## Crystals of space group P-62m: calculated density, volume per atom and formation energy

For 10 crystals of space group P-62m, the density, volume per atom and formation energy given below were calculated with PET-OMAD-S using UPET.

| crystal | density (g/cm³) | volume per atom (Å³) | formation energy (eV/atom) |
|---|---|---|---|
| Na5AgTe3 | 3.48 | 32.094 | -0.627 |
| KS | 1.99 | 29.619 | -0.964 |
| Nb3Au2TeS6 | 7.37 | 18.631 | -0.858 |
| Ti5Ta | 6.89 | 16.893 | 0.030 |
| Ti5V | 5.00 | 16.072 | 0.064 |
| TaPdGe | 12.86 | 15.495 | -0.426 |
| Hf3Cu4Ge2 | 11.38 | 15.152 | -0.482 |
| Pd5Mo | 11.98 | 14.510 | -0.103 |
| Pd2Si | 9.61 | 13.872 | -0.768 |
| Zr2HfTa3N6 | 12.47 | 10.960 | -1.633 |

- Comparing any two crystals, the one with the higher density usually has the smaller volume per atom.
- For TaPdGe and Pd2Si, the density is 12.86 g/cm³ and 9.61 g/cm³, and the volume per atom is 15.495 Å³ and 13.872 Å³. Here the crystal with the higher density has the larger volume per atom, against the tendency.
- Although TaPdGe has the larger volume per atom, it is the denser of the two. The reason is its heavier atoms: their mean mass is 120.0 u, against 80.3 u for Pd2Si. Density is mean atomic mass over volume per atom, so the mass difference outweighs the volume difference.
- The largest volume per atom belongs to Na5AgTe3, at 32.094 Å³. The smallest belongs to Zr2HfTa3N6, at 10.960 Å³.